# Films that contain gold compared by mean nearest-neighbour distance and density of states near the Fermi level

The following table gives calculated mean nearest-neighbour distance and density of states near the Fermi level for 8 films that contain gold. The calculations used PBE and were carried out in SIESTA 5.4.2.

```json
[
  {"crystal": "Cu3Au2(111)", "crystal structure": "–", "film": "10 Å, Au at the surface", "mean nearest-neighbour distance (Å)": 2.522, "DOS within 0.2 eV of the Fermi level (states/eV per atom)": 0.28},
  {"crystal": "CuAu2Pd3(11-20)", "crystal structure": "–", "film": "8 Å, Cu at the surface", "mean nearest-neighbour distance (Å)": 2.648, "DOS within 0.2 eV of the Fermi level (states/eV per atom)": 0.88},
  {"crystal": "InCuAuSn(10-10)", "crystal structure": "–", "film": "7 Å, In at the surface", "mean nearest-neighbour distance (Å)": 2.664, "DOS within 0.2 eV of the Fermi level (states/eV per atom)": 0.46},
  {"crystal": "CuAuSn2(10-10)", "crystal structure": "–", "film": "7 Å, Sn at the surface", "mean nearest-neighbour distance (Å)": 2.668, "DOS within 0.2 eV of the Fermi level (states/eV per atom)": 0.65},
  {"crystal": "Mg2CuAu(110)", "crystal structure": "–", "film": "9 Å, Cu at the surface", "mean nearest-neighbour distance (Å)": 2.765, "DOS within 0.2 eV of the Fermi level (states/eV per atom)": 0.40},
  {"crystal": "InAuPdSn(11-20)", "crystal structure": "–", "film": "8 Å, In at the surface", "mean nearest-neighbour distance (Å)": 2.769, "DOS within 0.2 eV of the Fermi level (states/eV per atom)": 0.53},
  {"crystal": "Cd2Au3(001)", "crystal structure": "–", "film": "7 Å, Cd at the surface", "mean nearest-neighbour distance (Å)": 2.854, "DOS within 0.2 eV of the Fermi level (states/eV per atom)": 0.36},
  {"crystal": "AgAu(11-20)", "crystal structure": "R-3m", "film": "8.8 Å", "mean nearest-neighbour distance (Å)": 2.863, "DOS within 0.2 eV of the Fermi level (states/eV per atom)": 0.30}
]
```

Of the crystals listed, AgAu(11-20) has the largest mean nearest-neighbour distance (2.863 Å) and Cu3Au2(111) has the smallest mean nearest-neighbour distance (2.522 Å). The density of states near the Fermi level and the mean nearest-neighbour distance of these crystals do not follow each other in any clear way.